# Table of bulk modulus and mean nearest-neighbour distance, crystals of space group P3m1

For 12 crystals of space group P3m1 I calculated bulk modulus and mean nearest-neighbour distance with PBE+D3(BJ). The runs were done in VASP, and the results are in the table.

| crystal | bulk modulus (GPa) | mean nearest-neighbour distance (Å) |
|---|---|---|
| Al2SeS | 32.59 | 2.38 |
| Ga2SeS | 33.30 | 2.41 |
| TiSeS | 42.26 | 2.45 |
| Ga2In2Se3S | 29.14 | 2.54 |
| Hf4SeS7 | 39.32 | 2.54 |
| NbSnSe2S2 | 40.44 | 2.58 |
| In2SeS | 28.01 | 2.60 |
| Hf4TeSe6S | 33.74 | 2.66 |
| Mg3Te2Se | 40.64 | 2.66 |
| AlGaIn2Te4 | 25.21 | 2.70 |
| Sc2Te2ICl | 24.62 | 2.80 |
| BiPTe2 | 49.86 | 2.88 |

The bulk modulus of BiPTe2 is the highest in the set (49.86 GPa), and that of Sc2Te2ICl is the lowest (24.62 GPa). Bulk modulus and mean nearest-neighbour distance show no clear relation in this table.